## Calculated electron affinity, ionisation energy and minimum direct gap for films with (110) faces

The table gives electron affinity, ionisation energy and minimum direct gap of 15 films with (110) faces. These are calculated values, obtained with HSE06@PBE in GPAW 26.7.0. The input structures had already been relaxed using PBE.

| crystal | crystal structure | film | electron affinity (eV) | ionisation energy (eV) | minimum direct gap (eV) |
|---|---|---|---|---|---|
| BP(110) | zinc blende | 6.4 Å | 4.78 | 6.2 | 2.344 |
| HgTe(110) | – | 7 Å, Te at the surface | 4.06 | 5.4 | 1.296 |
| GaN(110) | – | 8 Å, Ga at the surface | 4.05 | 6.6 | 2.645 |
| CdSe(110) | zinc blende | 6.6 Å | 4.03 | 6.2 | 2.201 |
| MgSe(110) | rock salt | 9.7 Å | 3.78 | 5.4 | 1.647 |
| CdTe(110) | zinc blende | 9.4 Å | 3.73 | 5.7 | 2.011 |
| In2BiSb(110) | – | 9 Å, Bi at the surface | 3.44 | 4.4 | 0.990 |
| In2SbP(110) | – | 8 Å, Sb at the surface | 3.41 | 4.6 | 1.200 |
| InP(110) | zinc blende | 4.2 Å | 3.36 | 5.8 | 2.508 |
| Al2Ga2PN3(110) | Fmm2 | 9.5 Å | 3.34 | 5.0 | 1.793 |
| Pb2SeS(110) | P4/mmm | 6.1 Å | 2.84 | 4.8 | 1.966 |
| Na5La3Lu2O10(110) | – | 8 Å, Lu at the surface | 2.09 | 5.6 | 3.588 |
| LiCl(110) | rock salt | 3.6 Å | 1.60 | 8.1 | 6.524 |
| LaOF(110) | half-Heusler | 6.1 Å | 0.83 | 5.6 | 4.910 |
| SrF2(110) | fluorite | 10.4 Å | 0.83 | 8.3 | 7.423 |

The ionisation energy ranges from 4.4 eV for In2BiSb(110) to 8.3 eV for SrF2(110). In most cases, a larger minimum direct gap goes with a higher ionisation energy. An exception: Na5La3Lu2O10(110) has a larger minimum direct gap than CdSe(110) (3.588 eV, 2.201 eV), but a lower ionisation energy (5.6 eV, 6.2 eV). Compare also LaOF(110) with BP(110). The minimum direct gap is larger for LaOF(110) (4.910 eV) than for BP(110) (2.344 eV). The ionisation energy does not follow. It is lower for LaOF(110) (5.6 eV) than for BP(110) (6.2 eV). For crystals that contain indium (3 of them), the average ionisation energy is 4.9 eV. For the others it is 6.1 eV.